Crystals of two elements, calculated volume per atom, Fermi velocity and density of states near the Fermi level

SIESTA calculations with vdW-DF-cx provided the volume per atom, Fermi velocity and density of states near the Fermi level of the 14 crystals of two elements in the table. The mean atomic mass given in the table derives from the formula alone.

```
crystal,structure,volume per atom (Å³),mean Fermi velocity (×10⁵ m/s),mean atomic mass (u),DOS within 0.2 eV of the Fermi level (states/eV per atom)
ScGa3,Cu3Au type,17.050,7.0,64,0.4
GaCo,CsCl type,11.753,2.6,64,0.7
BiI2,I4/mmm,33.144,5.4,154,0.6
ReMo2,Fmmm,15.252,6.5,126,0.9
ZnAg,R-3m,15.611,12.2,87,0.3
LiCu,R-3m,12.369,9.1,35,0.3
HfTe2,CdI2 type,29.819,4.5,145,0.3
CoI2,CdI2 type,26.841,2.0,104,1.1
CoN2,CdI2 type,8.307,3.2,29,0.8
ZnAu,CsCl type,15.130,15.1,131,0.2
NaSi,CsCl type,20.591,11.2,26,0.4
VB2,P6/mmm,7.811,5.0,24,0.4
WN,wurtzite,11.681,3.6,99,0.7
In2Tl,P6/mmm,27.654,10.6,145,0.5
```

The table shows a tendency for the Fermi velocity and the density of states near the Fermi level to vary in opposite directions. In2Tl and HfTe2 are one exception. In2Tl has the higher Fermi velocity of the two, 10.6 ×10⁵ m/s compared with 4.5 ×10⁵ m/s, while its density of states near the Fermi level, 0.5 states/eV per atom, is higher than that of HfTe2, 0.3 states/eV per atom. CoI2 has the highest density of states near the Fermi level in the table, 1.1 states/eV per atom. The lowest value, 0.2 states/eV per atom, belongs to ZnAu.